This table summarises the bulk modulus and volume per atom of 10 crystals that contain zinc. The values are not measured but were calculated with MACE-MPA-0 in MACE 0.3.16.

| crystal | structure | bulk modulus (GPa) | volume per atom (Å³) |
|---|---|---|---|
| MgZn2CdO4 | C2 | 97.3 | 14.0 |
| ZnCd3O4 | P-43m | 98.7 | 15.7 |
| ZnSe | zinc blende | 57.7 | 23.7 |
| Ca2ZnO3 | Immm | 117.2 | 12.8 |
| Mg3ZnHg2O6 | C2 | 95.7 | 14.1 |
| KZn4AsO3 | P-6m2 | 59.9 | 17.3 |
| ZnAgPt2 | P4/mmm | 152.8 | 15.7 |
| Zn2Pt | antifluorite | 100.9 | 17.7 |
| Mg3ZnO4 | P3m1 | 122.0 | 12.2 |
| MgZn4CdO6 | Cmmm | 155.8 | 10.8 |

Crystals with a larger volume per atom tend, on the whole, to have a lower bulk modulus. One departure concerns Zn2Pt and Mg3ZnHg2O6. With a volume per atom of 17.7 Å³, Zn2Pt exceeds Mg3ZnHg2O6 (14.1 Å³), while its bulk modulus, at 100.9 GPa, is higher than that of Mg3ZnHg2O6, at 95.7 GPa.

The 7 crystals that contain oxygen have a mean volume per atom of 13.8 Å³, compared with 19.0 Å³ for the remainder. Within this set, the largest volume per atom belongs to ZnSe (23.7 Å³), while the smallest volume per atom is found for MgZn4CdO6 (10.8 Å³).